**Table of surface energy and mean nearest-neighbour distance for films that contain molybdenum**

Below are surface energy and mean nearest-neighbour distance of 13 films that contain molybdenum, all computed with SevenNet-l3i5 using SevenNet 0.13.0.

<table>
<tr><th>crystal</th><th>crystal structure</th><th>film</th><th>surface energy (J/m²)</th><th>mean nearest-neighbour distance (Å)</th></tr>
<tr><td>TlMo3Te3(0001)</td><td>P6_3/m</td><td>9.2 Å</td><td>0.58</td><td>2.838</td></tr>
<tr><td>HfMo(010)</td><td>Cmmm</td><td>9.8 Å</td><td>1.12</td><td>2.771</td></tr>
<tr><td>NbMoN2(11-20)</td><td>P-6m2</td><td>7.3 Å</td><td>1.29</td><td>2.081</td></tr>
<tr><td>WMoSi4(110)</td><td>P4/mmm</td><td>4.5 Å</td><td>1.39</td><td>2.613</td></tr>
<tr><td>VWMoSi6(100)</td><td>Fmm2</td><td>9.1 Å</td><td>1.58</td><td>2.535</td></tr>
<tr><td>Al2Mo(010)</td><td>Cmmm</td><td>18.2 Å</td><td>2.00</td><td>2.646</td></tr>
<tr><td>TiMoP2(010)</td><td>Imm2</td><td>9.8 Å</td><td>2.05</td><td>2.432</td></tr>
<tr><td>TiMo(100)</td><td>Cmmm</td><td>7.9 Å</td><td>2.14</td><td>2.659</td></tr>
<tr><td>Ta3Co2Mo(110)</td><td>Fmm2</td><td>6.4 Å</td><td>2.33</td><td>2.497</td></tr>
<tr><td>W2MoSi6(100)</td><td>C2/m</td><td>11.8 Å</td><td>2.41</td><td>2.519</td></tr>
<tr><td>RuMo(11-20)</td><td>WC type</td><td>5.5 Å</td><td>2.55</td><td>2.581</td></tr>
<tr><td>WMo2(010)</td><td>Fmmm</td><td>11.1 Å</td><td>2.80</td><td>2.683</td></tr>
<tr><td>W2Mo5(110)</td><td>C2/m</td><td>8.7 Å</td><td>3.22</td><td>2.599</td></tr>
</table>

TlMo3Te3(0001) shows the largest mean nearest-neighbour distance here (2.838 Å), while NbMoN2(11-20) shows the smallest (2.081 Å). No clear link between the surface energy and the mean nearest-neighbour distance appears here.